Using the unnamed code with HSEsol, we obtained the minimum direct gaps of 15 crystals that contain scandium, listed in the table below. All crystals entered the calculations in structures previously relaxed with PBEsol. The mean atomic mass column is computed from the chemical formula alone.

```
crystal,minimum direct gap (eV),mean atomic mass (u)
ScAlO3 (R-3c),5.7,24.0
ScGa2B3N6 (Cm),4.0,25.1
Sc3Al2InN6 (Cm),2.3,32.3
Sc2GaN3 (P4/mmm),1.2,33.6
CuScO2 (P6_3/mmc),3.7,35.1
KScZr2O6 (Amm2),5.6,36.2
Sc2In2BN5 (Cm),1.8,40.0
ScInO3 (R3c),4.3,41.6
YSc2InN4 (I-4m2),1.8,43.7
LaY2ScO6 (P3m1),5.4,45.8
Sc2GaIn2N5 (Cm),3.1,45.9
YSc2In2N5 (C2/m),2.6,47.8
ScAlGa4In2S12 (P1),2.1,48.3
ScGa2In3N6 (Cm),1.9,51.1
La2ScInO6 (P2_1/c),6.1,53.4
```

Of all entries, La2ScInO6 has the largest minimum direct gap, 6.1 eV, and Sc2GaN3 the smallest, 1.2 eV. Knowing the mean atomic mass of a crystal here says little about its minimum direct gap. The mean atomic mass barely separates LaY2ScO6 (45.8 u) from Sc2GaIn2N5 (45.9 u), while the minimum direct gap does: 5.4 eV against 3.1 eV.